We calculate the band gaps of 11 crystals of space group F-43m that contain gallium with LDA, using GPAW, and collect the results in the table below. The crystal structures used here are relaxed beforehand with PBEsol. The mean atomic mass needs no calculation, since the formula fixes it. Band gaps calculated with LDA are usually smaller than measured ones.

| crystal | band gap (eV) | mean atomic mass (u) |
|---|---|---|
| GaAlN2 | 2.88 | 31 |
| Rb2AlGaO4 | 2.90 | 41 |
| ZnGa4CdO8 | 1.98 | 42 |
| Ga4CdSnO8 | 0.45 | 46 |
| CaLiGa2 | 0.00 | 47 |
| GaBAs2 | 0.00 | 58 |
| Ga2AsP | 0.91 | 61 |
| GaAlAs2 | 0.71 | 62 |
| NbMnGaCo | 0.00 | 69 |
| GaInAs2 | 0.00 | 84 |
| MnGaNiPt | 0.00 | 95 |

As a rule, where the band gap is larger, the mean atomic mass is lower. One departure is seen for GaAlAs2, whose band gap of 0.71 eV is larger than the 0.00 eV of CaLiGa2, while its mean atomic mass of 62 u is higher than the 47 u of CaLiGa2. A further case is Ga2AsP, which has a larger band gap than Ga4CdSnO8 (0.91 eV and 0.45 eV) but a mean atomic mass that is higher than the one for Ga4CdSnO8 (61 u versus 46 u). The 3 crystals that contain aluminium have a mean band gap of 2.16 eV, the others one of 0.42 eV.